Calculated values of mean nearest-neighbour distance and surface energy for 15 films with (0001) faces follow. Method: PBE. Program: CP2K 2026.2.

| crystal | crystal structure | film | mean nearest-neighbour distance (Å) | surface energy (J/m²) |
|---|---|---|---|---|
| CO2(0001) | P3_121 | 4.6 Å | 1.3010 | −1.102 |
| SiO2(0001) | P3_121 | 7.3 Å | 1.5928 | 2.205 |
| GeO2(0001) | P3_221 | 5.7 Å | 1.7147 | 1.519 |
| Ga2O3(0001) | R-3c | 9.0 Å | 1.9052 | 0.939 |
| Sc2O3(0001) | R-3c | 9.4 Å | 2.0348 | 1.220 |
| In2O3(0001) | R-3c | 14.6 Å | 2.1302 | 1.054 |
| NiSi2(0001) | CdI2 type | 21.2 Å | 2.3852 | 1.630 |
| Al3Ni2(0001) | P-3m1 | 9.8 Å | 2.4261 | 1.694 |
| CrW4(0001) | R-3m | 4.5 Å | 2.4736 | 3.735 |
| VSi2(0001) | P6_422 | 12.6 Å | 2.4845 | 2.182 |
| TaGe2(0001) | P6_222 | 6.7 Å | 2.6583 | 1.782 |
| Te(0001) | P3_221 | 10.0 Å | 2.8506 | 0.351 |
| Li5Sn2(0001) | R-3m | 19.8 Å | 2.8598 | 0.679 |
| Ti3In(0001) | P6_3/mmc | 7.1 Å | 2.8874 | 1.735 |
| Hf3Sb(0001) | P6_3/mmc | 5.1 Å | 3.0082 | 1.207 |

Across these crystals, surface energy and mean nearest-neighbour distance vary without a clear connection. The mean nearest-neighbour distance ranges from 1.3010 Å for CO2(0001) to 3.0082 Å for Hf3Sb(0001). The surface energy of Sc2O3(0001) (1.220 J/m²) nearly matches that of Hf3Sb(0001) (1.207 J/m²), while the mean nearest-neighbour distance differs clearly, 2.0348 Å against 3.0082 Å.